**Mean nearest-neighbour distance and band gap for sheets that contain arsenic**

We start from a table of 12 sheets that contain arsenic. For each one it gives the mean nearest-neighbour distance and band gap, as calculated with PBEsol in the unnamed plane-wave code.

| crystal | mean nearest-neighbour distance (Å) | band gap (eV) |
|---|---|---|
| As2O3 | 1.802 | 4.3 |
| ZnCuAsBr | 2.401 | 0.0 |
| Sn2AsPCl2 | 2.405 | 1.5 |
| MgCuAsBr | 2.461 | 0.0 |
| CdCuAsBr | 2.491 | 0.0 |
| Sb2As2Te2SeS3 | 2.551 | 1.0 |
| TaAsCl | 2.571 | 0.0 |
| As6Te4Se4S | 2.701 | 0.8 |
| ScAsTeSe2 | 2.716 | 0.3 |
| In2SbAsTe3Se3 | 2.721 | 0.4 |
| NaLuAsCl | 2.767 | 0.9 |
| LuTlAsCl | 2.794 | 1.7 |

The mean nearest-neighbour distance ranges from 1.802 Å for As2O3 up to 2.794 Å for LuTlAsCl. Comparing the mean nearest-neighbour distance and the band gap column, we find no clear trend between them.